### Computed mean nearest-neighbour distance and elastic constant C13 for crystals of space group R3m

Calculation setup: MACE-MPA-0, code MACE 0.3.16. The table gives mean nearest-neighbour distance and elastic constant C13 for 12 crystals of space group R3m.

| crystal | mean nearest-neighbour distance (Å) | C13 (GPa) |
|---|---|---|
| Cr3PO7 | 1.7499 | 124.24 |
| Zn4CuO5 | 1.9941 | 85.83 |
| HfAlCN | 2.1793 | 98.02 |
| Ta2Nb2VC5 | 2.2027 | 225.91 |
| Mg4CdTeS4 | 2.5146 | 32.99 |
| ZnAlSbSe | 2.5298 | 28.64 |
| AlGa3Sb2As2 | 2.5518 | 28.42 |
| Al3Ga2Sb4As | 2.6214 | 29.46 |
| Al3NiAg | 2.6366 | 69.30 |
| AlGaBiSb | 2.7128 | 31.24 |
| AuSbTe2 | 2.9005 | 12.86 |
| Bi5Sb3 | 3.0255 | 26.56 |

Mean nearest-neighbour distance ranges from 1.7499 Å for Cr3PO7 to 3.0255 Å for Bi5Sb3. Sorting by elastic constant C13 roughly reverses the order by mean nearest-neighbour distance, with a higher elastic constant C13 usually meaning a smaller mean nearest-neighbour distance. Compare Al3NiAg with ZnAlSbSe: elastic constant C13 69.30 GPa against 28.64 GPa, so Al3NiAg has the higher elastic constant C13. Its mean nearest-neighbour distance, 2.6366 Å, is still larger than the 2.5298 Å of ZnAlSbSe. Another case of this kind concerns AlGaBiSb and AlGa3Sb2As2. Of the two, AlGaBiSb has the higher elastic constant C13, 31.24 GPa as opposed to 28.42 GPa, whereas its mean nearest-neighbour distance is larger: 2.7128 Å against 2.5518 Å for AlGa3Sb2As2.